We calculated the transverse speed of sound and elastic constant C13 of 7 crystals of space group P4/mmm with PBEsol, using SIESTA, and list them in the table.

| crystal | transverse speed of sound (km/s) | C13 (GPa) |
|---|---|---|
| BaSrBiCl | 1.774 | 5.7 |
| Pb2TeS | 1.899 | 7.8 |
| TiAl | 4.274 | 94.9 |
| BaSrPCl | 2.397 | 10.3 |
| Li6BrClO2 | 4.002 | 30.9 |
| BaSrAsCl | 2.211 | 8.9 |
| BaSrSbCl | 2.009 | 6.1 |

The transverse speed of sound ranges from 1.774 km/s for BaSrBiCl up to 4.274 km/s for TiAl. Crystals with a higher transverse speed of sound tend to have a higher elastic constant C13 as well.

Not every pair fits, however. Compared with Pb2TeS, BaSrSbCl has the higher transverse speed of sound, 2.009 km/s against 1.899 km/s, and still its elastic constant C13 of 6.1 GPa is lower than the 7.8 GPa of Pb2TeS. The transverse speed of sound falls step by step along BaSrPCl 2.397 km/s, BaSrAsCl 2.211 km/s, BaSrSbCl 2.009 km/s, BaSrBiCl 1.774 km/s, where one element is replaced by the next one down its group.